Crystals that contain silicon: formation energy, density of states near the Fermi level and mean nearest-neighbour distance

The workflow computed formation energy, density of states near the Fermi level and mean nearest-neighbour distance for 16 crystals that contain silicon. It used PW91 as the method and SIESTA as the program. The results are collected in the following table. The chemical formula alone gives the mean atomic mass. It is listed for reference, not as a calculated result.

\begin{tabular}{lrrrr}
\hline
crystal & formation energy (eV/atom) & mean atomic mass (u) & DOS within 0.2 eV of the Fermi level (states/eV per atom) & mean nearest-neighbour distance (Å) \\
\hline
BeSiN2 (P-6m2) & -0.287 & 16.28 & 0.1 & 1.7012 \\
SiC (rock salt) & 0.483 & 20.05 & 0.2 & 2.0406 \\
SiC (NiAs type) & 0.578 & 20.05 & 0.1 & 2.0544 \\
MgSiN2 (P-6m2) & 0.301 & 20.10 & 0.6 & 1.8861 \\
Si2SnC5 (P3m1) & 0.825 & 29.37 & 0.1 & 1.7667 \\
CrSi2 (fluorite) & 0.207 & 36.06 & 0.5 & 2.4819 \\
CoSi2 (fluorite) & -0.401 & 38.37 & 0.4 & 2.3313 \\
ZrCo2Si6 (Immm) & -0.375 & 41.96 & 0.2 & 2.4016 \\
TiCoSi2Ge2 (R3m) & -0.220 & 51.37 & 0.4 & 2.4144 \\
TiTaSi4 (F222) & -0.499 & 56.86 & 0.3 & 2.5556 \\
WSiC2 (P3m1) & 0.183 & 58.99 & 0.4 & 1.9565 \\
PdSi (zinc blende) & 0.021 & 67.25 & 0.4 & 2.3681 \\
NiPd2PtSi4 (Pm) & -0.504 & 72.37 & 0.3 & 2.4062 \\
Ni2Ir2Si3Ge (Pm) & -0.494 & 82.34 & 0.3 & 2.3756 \\
Si2Sn2Pb (R3m) & 0.245 & 100.16 & 0.1 & 2.6680 \\
Ir4SiGe (P-6m2) & -0.155 & 144.93 & 0.5 & 2.5419 \\
\hline
\end{tabular}

The mean nearest-neighbour distance and the mean atomic mass mostly rise together. Where the mean nearest-neighbour distance is larger, the mean atomic mass is usually higher too. Compare CrSi2 with WSiC2. The mean nearest-neighbour distance is 2.4819 Å for CrSi2 and 1.9565 Å for WSiC2, so it is larger for CrSi2. The mean atomic mass is 36.06 u for CrSi2 and 58.99 u for WSiC2, which is lower for CrSi2. The mean nearest-neighbour distance is largest for Si2Sn2Pb (2.6680 Å) and smallest for BeSiN2 (1.7012 Å).